# Crystals of space group P4/mmm: density, formation energy and maximum atomic spin moment

For 11 crystals of space group P4/mmm, the table gives the density, formation energy and maximum atomic spin moment as calculated in Quantum ESPRESSO 7.5 at the PBE level.

```
crystal,density (g/cm³),formation energy (eV/atom),max. spin moment of an atom (μB)
SrCaRu2O6,5.8,-1.72,1.093
Fe2Ni5Cu3,8.6,0.04,2.898
Co3NiRu4,10.6,0.33,1.569
Sr2TiRuO6,5.7,-2.47,0.379
Mn2FePt9,17.7,-0.32,3.832
La2TiBiO6,6.9,-2.31,0.179
LaFeSO2,5.9,-1.71,2.738
CuHg2Ru,13.9,0.45,1.037
LaTiAl2O6,5.4,-2.75,0.963
Ba2MnCrO6,6.4,-2.21,2.729
Mn4Zn3Au,8.8,0.05,3.631
```

Compared pair by pair, the crystal whose formation energy is higher usually has the higher density too. The tendency does not hold for SrCaRu2O6 and La2TiBiO6. Although SrCaRu2O6 has a higher formation energy (−1.72 eV/atom against −2.31 eV/atom), its density of 5.8 g/cm³ is lower than the 6.9 g/cm³ of La2TiBiO6. CuHg2Ru has the highest formation energy in the table, 0.45 eV/atom, and LaTiAl2O6 has the lowest formation energy, −2.75 eV/atom.